The table below lists the electron affinity, surface energy, ionisation energy and band gap of 12 films that contain caesium, calculated with PBE in VASP 6.6.1.

```
crystal	crystal structure	film	electron affinity (eV)	surface energy (J/m²)	ionisation energy (eV)	band gap (eV)
Cs2TeCl6(111)	Fm-3m	18.7 Å	3.4	0.050	6.167	2.81
CsClO4(001)	F-43m	12.1 Å	1.8	0.052	6.991	5.22
CsRbAu2Se2(010)	Amm2	14.3 Å	2.5	0.129	4.098	1.61
Cs2PdC2(11-20)	P-3m1	5.7 Å	0.7	0.138	1.540	0.83
Cs2Se3(100)	Cmc2_1	16.2 Å	3.5	0.146	4.392	0.87
CsRbI2(11-20)	R-3m	8.1 Å	1.8	0.149	5.011	3.18
CsVAs2Te7(100)	C2	5.3 Å	4.4	0.163	4.712	0.28
CsRbGa2S4(100)	C2	10.6 Å	2.6	0.179	5.075	2.47
CsCl(110)	rock salt	17.5 Å	1.3	0.183	5.456	4.18
Cs2BrCl(10-10)	R-3m	8.9 Å	1.9	0.217	5.050	3.10
CsLiTeO4(100)	I-4	9.1 Å	4.1	0.238	6.757	2.64
CsLaNF(11-20)	R3m	3.9 Å	1.2	0.368	2.186	0.95
```

Where the ionisation energy is higher, the band gap is in most cases larger too. Compared with CsLaNF(11-20), CsVAs2Te7(100) has the higher ionisation energy (4.712 eV against 2.186 eV), but its band gap, 0.28 eV, is smaller than the 0.95 eV of CsLaNF(11-20). At 5.22 eV, the band gap of CsClO4(001) is the largest in the table, while CsVAs2Te7(100) has the smallest, 0.28 eV. The 4 crystals that contain chlorine have a mean band gap of 3.83 eV, while the others average 1.60 eV.